The table lists the density and formation energy of 7 crystals of space group I-4m2, calculated with PBEsol in VASP 6.6.1.

| crystal | density (g/cm³) | formation energy (eV/atom) |
|---|---|---|
| Mg2Cu3O5 | 4.646 | -1.34 |
| Al5As3P2 | 3.197 | -0.48 |
| Al3GaIn4Sb8 | 5.178 | -0.08 |
| In3Sb2P | 5.467 | -0.08 |
| NiCu8Sn3 | 9.327 | 0.00 |
| W2Si3C5 | 7.485 | 0.19 |
| Ge2SnPb2C | 7.365 | 0.71 |

- Across the table, the formation energy spans from -1.34 eV/atom for Mg2Cu3O5 up to 0.71 eV/atom for Ge2SnPb2C.
- Crystals with a higher formation energy tend to have a higher density as well.
- A departure from this pattern appears for Ge2SnPb2C and NiCu8Sn3. The formation energy is higher for Ge2SnPb2C (0.71 eV/atom) than for NiCu8Sn3 (0.00 eV/atom), yet the density is lower for Ge2SnPb2C (7.365 g/cm³) than for NiCu8Sn3 (9.327 g/cm³).